### Point defects in crystals that contain arsenic: distance to the site's neighbours and change in volume per atom

This section reports calculated values of the distance to the site's neighbours and change in volume per atom for 18 point defects in crystals that contain arsenic. All calculations were carried out in MACE 0.3.16 at the MACE-MPA-0 level.

<table>
<tr><th>crystal</th><th>crystal structure</th><th>defect</th><th>mean distance to neighbours (Å)</th><th>change in volume (%)</th></tr>
<tr><td>NaLiAsPN4</td><td>I-4</td><td>O-doped, cell of 32 atoms</td><td>1.753</td><td>1.966</td></tr>
<tr><td>Y4As3F3</td><td>P2/m</td><td>8.33% O</td><td>2.021</td><td>0.368</td></tr>
<tr><td>SrNiAgAs2</td><td>I-4m2</td><td>25% P, +2% biaxial strain in the (001) plane</td><td>2.401</td><td>−2.298</td></tr>
<tr><td>Ga2AgAsSe2</td><td>I-4m2</td><td>Zn-doped, cell of 30 atoms</td><td>2.483</td><td>−0.111</td></tr>
<tr><td>AlGaSbAs</td><td>Pmm2</td><td>Ge-doped, cell of 32 atoms</td><td>2.493</td><td>0.369</td></tr>
<tr><td>Al3SbAs2</td><td>I-4m2</td><td>Zn-doped, cell of 30 atoms</td><td>2.506</td><td>0.606</td></tr>
<tr><td>Al6InAs2P5</td><td>Imm2</td><td>20% Ge</td><td>2.536</td><td>2.869</td></tr>
<tr><td>Al3AsP2</td><td>C222</td><td>12.5% Se</td><td>2.540</td><td>0.551</td></tr>
<tr><td>TaNbAsP</td><td>Pmm2</td><td>12.5% Ti</td><td>2.541</td><td>0.066</td></tr>
<tr><td>AlInAs2</td><td>P-4m2</td><td>25% Si</td><td>2.550</td><td>0.414</td></tr>
<tr><td>NbAs</td><td>I4_1md</td><td>Ti-doped, cell of 36 atoms</td><td>2.601</td><td>−0.054</td></tr>
<tr><td>In2SbAs</td><td>P-4m2</td><td>6.25% Zn</td><td>2.611</td><td>−1.642</td></tr>
<tr><td>Ga7Sb6As</td><td>R3m</td><td>5.56% Se</td><td>2.632</td><td>−0.558</td></tr>
<tr><td>GaAlAs2</td><td>R3m</td><td>Sn-doped, cell of 28 atoms</td><td>2.637</td><td>0.858</td></tr>
<tr><td>Al5As2P3</td><td>R3m</td><td>Sn-doped, cell of 30 atoms</td><td>2.644</td><td>1.745</td></tr>
<tr><td>Sr4As2O</td><td>I4/mmm</td><td>Ca-doped, cell of 35 atoms</td><td>2.698</td><td>−0.553</td></tr>
<tr><td>AlGa5As5P</td><td>P3m1</td><td>6.67% Te</td><td>2.706</td><td>1.006</td></tr>
<tr><td>HfMoAs2</td><td>Imm2</td><td>Sb-doped, cell of 36 atoms</td><td>2.744</td><td>1.121</td></tr>
</table>

Of all crystals listed, Al6InAs2P5 with 20% Ge shows the largest change in volume per atom (2.869 %). At the other end of the range stands SrNiAgAs2 with 25% P, with −2.298 %. Within this set, the change in volume per atom shows no evident dependence on the distance to the site's neighbours. With a distance to the site's neighbours of 2.611 Å, In2SbAs with 6.25% Zn is nearly matched by Sn-doped Al5As2P3 (2.644 Å) in this respect, yet the change in volume per atom differs markedly, being −1.642 % for In2SbAs with 6.25% Zn and 1.745 % for Sn-doped Al5As2P3.